The table below lists lattice parameter a and formation energy for 13 crystals of space group Pmm2 that contain selenium. All values were calculated with r2SCAN+D3(BJ) in VASP.

\begin{tabular}{lrr}
\hline
crystal & a (Å) & formation energy (eV/atom) \\
\hline
Zr3NbSe8 & 3.6332 & -1.271 \\
Pt3MoTe2Se6 & 3.5299 & -0.128 \\
Ta3MoTe2Se6 & 3.4715 & -0.722 \\
Nb2MoSnSe8 & 3.4546 & -0.622 \\
TaNb2MoSe8 & 3.4201 & -0.901 \\
ZrTaW2Se8 & 3.4158 & -0.824 \\
TiNb2MoSe8 & 3.4110 & -0.930 \\
Nb2WMoSe8 & 3.3841 & -0.824 \\
TaNbW2Se8 & 3.3724 & -0.772 \\
W3MoTe2Se6 & 3.3592 & -0.502 \\
NbWMo2Se8 & 3.3436 & -0.768 \\
TaWMo2Se8 & 3.3421 & -0.752 \\
TiW2MoSe8 & 3.3290 & -0.752 \\
\hline
\end{tabular}

The lattice parameter a does not follow the formation energy in any obvious way here. Zr3NbSe8 shows the largest lattice parameter a in the table, at 3.6332 Å, while TiW2MoSe8 shows the smallest, at 3.3290 Å.